Band gaps of crystals that contain oxygen

The table below collects the band gaps for 10 crystals that contain oxygen, computed with optB88-vdW in VASP. Before any of these calculations, the crystal structures had been relaxed with PBE, which is another method. Mean atomic mass is different: there is no calculation behind it, just the chemical formula. Some of these crystals exist only on paper, and calculations of this kind cannot tell whether all of them can be made.

\begin{tabular}{lrrr}
\hline
crystal & structure & mean atomic mass (u) & band gap (eV) \\
\hline
AlGaIn2O4 & P-31m & 49 & 0.0 \\
Zr3NbO8 & I4/mmm & 41 & 0.0 \\
NbRuMo2O10 & P4mm & 39 & 0.0 \\
Sr2TiRuO6 & P4/mmm & 42 & 0.0 \\
Na2TaNbO6 & P4/mmm & 42 & 1.7 \\
SrLi2Nb2O7 & Cmcm & 33 & 1.8 \\
TiO2 & I4\_1/amd & 27 & 2.1 \\
SiO2 & P6\_222 & 20 & 5.3 \\
SiO2 & P3\_221 & 20 & 5.5 \\
AlBO3 & R-3c & 17 & 5.9 \\
\hline
\end{tabular}

If we take just the 4 crystals that contain niobium, their band gap averages 0.9 eV, against 3.1 eV for the other crystals. Most of the time, the crystal with the larger band gap is the one with the lower mean atomic mass. Take Na2TaNbO6 and NbRuMo2O10, though. The band gap of Na2TaNbO6 is larger, 1.7 eV to 0.0 eV, but its mean atomic mass, at 42 u, is higher than the 39 u of NbRuMo2O10.